### Crystals of three elements and their computed formation energy, density, Debye temperature and elastic constant C11

The table below lists 10 crystals of three elements together with their formation energy, density, Debye temperature and elastic constant C11, all of which were calculated with PET-OMat-S in UPET 0.3.1.

| crystal | structure | formation energy (eV/atom) | density (g/cm³) | elastic Debye temperature (K) | C11 (GPa) |
|---|---|---|---|---|---|
| Ag3PTe4 | I-42m | 0.00 | 5.734 | 150.0 | 50.57 |
| AgGaS2 | I-42d | −0.52 | 4.538 | 251.7 | 80.31 |
| Ga5Sb4P | R3m | −0.15 | 5.114 | 260.8 | 90.91 |
| LiTiS2 | R-3m | −1.42 | 3.074 | 471.6 | 123.74 |
| SrIrAs | P6_3/mmc | −0.68 | 8.219 | 208.1 | 153.99 |
| HfTiSi | P-62m | −0.72 | 8.151 | 387.4 | 231.68 |
| Zr2TaP3 | I4/mmm | −1.04 | 7.153 | 400.3 | 233.70 |
| NiAgRu2 | R-3m | 0.36 | 10.922 | 384.8 | 367.74 |
| V6CoRh | Pm-3 | −0.24 | 7.401 | 502.5 | 374.46 |
| TaW2N3 | P-6m2 | −0.53 | 15.446 | 469.2 | 585.49 |

The table suggests that the elastic constant C11 follows the density in the same direction, so that a higher density generally goes along with a higher elastic constant C11. Compare Ag3PTe4 with LiTiS2: Ag3PTe4 has the higher density, 5.734 g/cm³ against 3.074 g/cm³, while its elastic constant C11 of 50.57 GPa is lower than the 123.74 GPa of LiTiS2. The two ends of the table in elastic constant C11 are TaW2N3, with 585.49 GPa, and Ag3PTe4, with 50.57 GPa, the former having the highest elastic constant C11 and the latter the lowest elastic constant C11.